This section turns to 10 crystals that contain fluorine, whose volumes per atom were computed with SevenNet-l3i5 as implemented in SevenNet 0.13.0 and are listed in the table that follows. The column of mean atomic masses stands apart from the rest, as these values follow from the formula rather than from the calculations.

| crystal | structure | volume per atom (Å³) | mean atomic mass (u) |
|---|---|---|---|
| K2AgF4 | C2/m | 17.85 | 37 |
| K3CrF7 | P4/mbm | 16.56 | 27 |
| LiNb4O5F | P4/mmm | 13.29 | 43 |
| InCuF4 | Cmmm | 14.65 | 42 |
| NaZnF3 | cubic perovskite | 13.34 | 29 |
| KNa2AlF6 | Fm-3m | 15.64 | 23 |
| CoPdF4 | Cmmm | 13.07 | 40 |
| BaAgF3 | cubic perovskite | 19.44 | 60 |
| BaZnBO3F | P-6 | 14.22 | 40 |
| CaLiAlF6 | P-31c | 12.12 | 21 |

Of all the crystals listed, BaAgF3 shows the largest volume per atom (19.44 Å³), while the smallest volume per atom belongs to CaLiAlF6 (12.12 Å³). In this table, the mean atomic mass and the volume per atom do not appear to be related in any clear way. The mean volume per atom is 16.68 Å³ among the 3 crystals that contain potassium and 14.30 Å³ among those that do not.